## Table of calculated elastic constant C11, shear modulus and elastic constant C44: crystals that contain caesium

Below are 6 crystals that contain caesium, each with its elastic constant C11, shear modulus and elastic constant C44 as calculated with SCAN in VASP.

```
crystal,C11 (GPa),shear modulus (GPa),C44 (GPa)
CsCuCl3 (cubic perovskite),67.2,23.9,28.5
CsCaCl3 (cubic perovskite),64.5,16.7,12.2
CsPbCl3 (cubic perovskite),63.5,11.1,5.5
CsF (rock salt),56.2,11.4,7.3
CsHgCl3 (cubic perovskite),54.4,12.3,11.2
CsI (rock salt),25.2,4.8,2.3
```

Of all entries, CsCuCl3 reaches the highest elastic constant C44 (28.5 GPa), while CsI shows the lowest (2.3 GPa). Sorting the crystals by elastic constant C44 gives exactly the same order as sorting them by shear modulus, with no exception.